# Surface energy and mean nearest-neighbour distance of selected films with (010) faces

Using PET-MAD-S 1.6 within UPET 0.3.1, we calculated the surface energy and mean nearest-neighbour distance of 16 films with (010) faces. The results are collected in the table.

| crystal | crystal structure | film | surface energy (J/m²) | mean nearest-neighbour distance (Å) |
|---|---|---|---|---|
| SiGeO4(010) | Cc | 8.9 Å | 1.06 | 1.641 |
| HfO2(010) | P2_12_12 | 7.7 Å | 2.90 | 1.996 |
| Ta2NbCN2(010) | Amm2 | 13.8 Å | 3.17 | 2.070 |
| Zn3CdS4(010) | Amm2 | 9.3 Å | 1.43 | 2.220 |
| Mg5Se2S3(010) | Cm | 4.1 Å | 0.52 | 2.384 |
| MgCd3Se2S2(010) | Cm | 4.2 Å | 0.38 | 2.455 |
| WSiGe(010) | Cmcm | 4.0 Å | 1.50 | 2.468 |
| Pt6Te5S(010) | Cm | 5.8 Å | 1.02 | 2.510 |
| TaNbAsP(010) | Pc | 14.5 Å | 1.94 | 2.527 |
| TiSiGe(010) | Fdd2 | 6.4 Å | 1.75 | 2.532 |
| K2Au2GeSe4(010) | Fddd | 10.5 Å | 0.23 | 2.592 |
| TiSi(010) | Cmmm | 10.2 Å | 1.30 | 2.615 |
| VW3(010) | Cmmm | 11.1 Å | 3.42 | 2.642 |
| TiAl2(010) | Pmmn | 3.7 Å | 1.55 | 2.697 |
| Sn2Sb2Se5(010) | Cm | 8.9 Å | 0.25 | 2.710 |
| BaSrBi(010) | Imm2 | 10.6 Å | 0.45 | 3.470 |

The mean nearest-neighbour distance and the surface energy do not appear to be correlated in any systematic way for these crystals. Of all entries, BaSrBi(010) shows the largest mean nearest-neighbour distance, 3.470 Å, whereas the mean nearest-neighbour distance of SiGeO4(010), 1.641 Å, is the smallest. The mean nearest-neighbour distance of TiSi(010) (2.615 Å) is close to that of VW3(010) (2.642 Å), whereas their surface energy values, 1.30 J/m² and 3.42 J/m², are distinctly different.